Values of maximum atomic spin moment, Debye temperature, longitudinal speed of sound and density across crystals of three elements

We report the calculated maximum atomic spin moment, Debye temperature, longitudinal speed of sound and density of 8 crystals of three elements. All values come from r2SCAN runs in the unnamed plane-wave code.

```
crystal          structure  max. spin moment of an atom (μB)  elastic Debye temperature (K)  longitudinal speed of sound (km/s)  density (g/cm³)
CrPd3Pt                 Cm                               3.4                         279.28                                4.48            12.65
MnFePt6              Fm-3m                               4.1                         300.27                                4.43            17.94
KMnF3     cubic perovskite                               4.2                         412.04                                5.76             3.44
TiCo2Sn            Heusler                               1.3                         452.82                                5.88             8.50
MnRu5Sn6              C2/m                               3.8                         333.97                                5.04             8.95
GdGa3O6                 R3                               6.9                         486.08                                6.29             7.17
Cr2Pd5Pt            I4/mmm                               3.4                         320.51                                4.69            11.72
MgMnF6               Fm-3m                               2.5                         537.77                                7.00             2.98
```

With 537.77 K, MgMnF6 shows the highest Debye temperature. CrPd3Pt shows the lowest, with 279.28 K. In most cases, the longitudinal speed of sound is higher where the Debye temperature is higher. The trend does not hold for MnFePt6 and CrPd3Pt. Although the Debye temperature of MnFePt6 is higher (300.27 K versus 279.28 K), its longitudinal speed of sound, 4.43 km/s, is lower than that of CrPd3Pt, 4.48 km/s.